### Crystals of four elements: reflectance at 589 nm, median optical transition energy and effective electron mass from calculation

Listed here are 8 crystals of four elements together with their reflectance at 589 nm, median optical transition energy and effective electron mass, which were obtained from r2SCAN calculations in VASP 6.6.1.

```
crystal	structure	reflectance at 589 nm (%)	median optical transition energy (eV)	electron mass (mₑ)
Sc2TaNbO8	P2	15.6	7.8	2.033
LuScC3N6	Cm	17.4	6.8	0.937
YScC3N6	Cm	17.1	6.7	0.927
CuCNO	P6_3mc	13.4	6.9	0.644
ScInAg2S4	P2/m	24.9	5.2	0.363
Li2AlGaSe4	I-4	17.5	6.4	0.314
ZrSnPb2O6	P4/mmm	18.8	6.5	0.298
CaAu2SiS4	I222	21.3	6.0	0.293
```

In most cases, a higher reflectance at 589 nm goes together with a lower median optical transition energy. One deviation concerns Sc2TaNbO8 and CuCNO, where the reflectance at 589 nm is higher for Sc2TaNbO8 (15.6 %, compared with 13.4 % for CuCNO) but the median optical transition energy of Sc2TaNbO8 (7.8 eV) is higher than that of CuCNO (6.9 eV). Averaged over the 3 entries that contain oxygen, the median optical transition energy is 7.1 eV, whereas the remaining crystals average 6.2 eV.